This entry records the volume per atom and density of 11 crystals of space group P-1. The values came from PBE calculations run in VASP 6.6.1. Mean atomic masses were taken from the formulas, not from the calculations.

| crystal | volume per atom (Å³) | density (g/cm³) | mean atomic mass (u) |
|---|---|---|---|
| HfSi3O2 | 14.2 | 5.75 | 49.1 |
| Te | 33.2 | 6.37 | 127.6 |
| MgB2 | 10.2 | 2.48 | 15.3 |
| Ba | 64.5 | 3.54 | 137.3 |
| Al2Cu | 14.8 | 4.41 | 39.2 |
| Zr3O8 | 12.7 | 4.77 | 36.5 |
| W | 15.9 | 19.15 | 183.8 |
| Ir | 15.4 | 20.74 | 192.2 |
| H6C3NO | 9.5 | 1.14 | 6.6 |
| Zn3Al | 16.1 | 5.75 | 55.8 |
| Hg3H2 | 26.1 | 7.67 | 120.8 |

In most cases, a crystal with a higher mean atomic mass also showed a larger volume per atom. One case ran the other way: Ir, with the higher mean atomic mass (192.2 u against 127.6 u for Te), had a volume per atom of 15.4 Å³, smaller than the 33.2 Å³ of Te.

For W and Hg3H2 the tendency did not hold either. The mean atomic mass was 183.8 u for W and 120.8 u for Hg3H2, so the mean atomic mass of W was higher. The volume per atom was 15.9 Å³ for W and 26.1 Å³ for Hg3H2, so the volume per atom of W was smaller. The largest volume per atom in the table was found for Ba, at 64.5 Å³. The smallest volume per atom was that of H6C3NO, at 9.5 Å³.